### Work function, surface energy and mean nearest-neighbour distance for a set of films that contain silicon

We report the work function, surface energy and mean nearest-neighbour distance of 17 films that contain silicon, calculated at the PBEsol level with GPAW 26.7.0.

```
crystal          crystal structure    film  work function (eV)  surface energy (J/m²)  mean nearest-neighbour distance (Å)
Ta2Si(101)                  I4/mcm   9.7 Å               4.078                   2.87                                 2.57
HfSi(100)                     Pnma   3.4 Å               3.254                   2.64                                 2.53
Mg2Cu3Si(10-10)           P6_3/mmc   4.3 Å               3.942                   1.37                                 2.52
WSi2(0001)                  P6_222   6.6 Å               4.389                   2.26                                 2.52
HfTaSi2(11-20)                R-3m   5.5 Å               4.428                   2.14                                 2.52
Ti2VSi3(010)                  Amm2   5.6 Å               4.581                   2.27                                 2.51
ZrTiSi2(010)                Pmc2_1   5.1 Å               3.981                   2.50                                 2.51
Ti2SiGe(010)                 P-6m2   3.5 Å               4.468                   1.61                                 2.48
TiSi2(001)                    Cmcm   8.9 Å               4.529                   1.83                                 2.47
NiIrSiGe(010)               Pmc2_1  11.8 Å               4.857                   2.74                                 2.34
CoAuSiGe(100)               Pmn2_1   7.1 Å               4.761                   1.32                                 2.30
CoNiSi4(100)                P4/nmm   5.6 Å               4.971                   1.82                                 2.29
Si2Ge3C(010)                    Cm   5.4 Å               4.929                   1.16                                 2.08
SiC(10-10)               NiAs type   9.9 Å               6.048                   3.31                                 1.99
ZnSiCS(11-20)                  R3m   4.9 Å               4.664                   1.29                                 1.95
TaSiC2(11-20)               P6_3mc   8.0 Å               4.021                   2.06                                 1.91
SiC2(11-20)                  P-3m1   8.7 Å               4.898                   1.84                                 1.61
```

Mean nearest-neighbour distances range from 1.61 Å for SiC2(11-20) to 2.57 Å for Ta2Si(101). Where the mean nearest-neighbour distance is larger, the work function is usually smaller. This does not hold for Ti2VSi3(010) and TaSiC2(11-20): Ti2VSi3(010) has the larger mean nearest-neighbour distance (2.51 Å against 1.91 Å), but its work function is larger (4.581 eV against 4.021 eV). HfSi(100) and WSi2(0001) have nearly equal mean nearest-neighbour distances (2.53 Å and 2.52 Å) but clearly different work functions (3.254 eV and 4.389 eV).